Ionisation energy, electron affinity and band gap in films that contain silicon, computed values

Each row is one of 7 films that contain silicon. The columns give the ionisation energy, electron affinity and band gap. These are calculated values (PBEsol, SIESTA). We did not relax the structures with the same method. The relaxation was done before, with LDA.

```
crystal         crystal structure   film  ionisation energy (eV)  electron affinity (eV)  band gap (eV)
HfSiO4(110)              I4_1/amd  4.6 Å                    7.75                   3.639          4.107
ZrSiO4(110)              I4_1/amd  4.6 Å                    7.68                   3.698          3.981
Si2GeN4(010)               P2_1/m  5.9 Å                    6.06                   4.456          1.600
MgSiO3(001)                  Pnma  4.8 Å                    6.00                   2.435          3.563
NbSiC2(10-10)              P6_3mc  5.5 Å                    5.00                   4.894          0.000
Si2Ge2SnC(100)               Imm2  3.8 Å                    4.89                   4.061          0.833
SiGe2C(11-20)                 R3m  3.5 Å                    4.77                   4.049          0.722
```

As a rule, a higher ionisation energy comes with a larger band gap. There may be exceptions. Take Si2GeN4(010) and MgSiO3(001). The ionisation energy of Si2GeN4(010) is higher (6.06 eV vs. 6.00 eV), but its band gap is smaller (1.600 eV vs. 3.563 eV). This goes against the trend. HfSiO4(110) has the highest ionisation energy in the table, with 7.75 eV. SiGe2C(11-20) has the lowest ionisation energy, with 4.77 eV.